For 12 crystals that contain iron, we calculated the band gap on the k-point mesh and maximum atomic spin moment with PBE+U, using VASP, and the results are collected in the table below. Gaps under 0.1 eV are given as zero. The mean atomic mass listed here is fixed by the formula and is therefore not an outcome of the calculations.

| crystal | structure | mean atomic mass (u) | gap on the k-point mesh (eV) | max. spin moment of an atom (μB) |
|---|---|---|---|---|
| FeCo2O4 | Imma | 34 | 1.1 | 4.3 |
| TlFePO4 | C2/c | 51 | 3.6 | 3.8 |
| RbFePO4 | P2_1 | 34 | 3.3 | 3.7 |
| Ba2Mg2FeF10 | C2/m | 38 | 4.2 | 3.8 |
| MgV2FeO6 | P1 | 28 | 1.0 | 4.2 |
| Sr2FeSn2O7 | P-42_1m | 48 | 0.4 | 3.7 |
| Cs4CdFe3F12 | R-3m | 52 | 2.4 | 3.8 |
| CrFeAg2O4 | C2 | 48 | 1.6 | 4.3 |
| VFePt2O6 | C2/c | 59 | 0.0 | 4.2 |
| Na2FeCuF6 | P2_1/c | 28 | 0.3 | 3.7 |
| Fe2Co2Ru2O9 | P-3c1 | 38 | 0.0 | 4.2 |
| MnFeBi2O6 | P2_1/c | 62 | 0.7 | 4.2 |

The maximum atomic spin moment does not follow the band gap on the k-point mesh in any evident way across this set.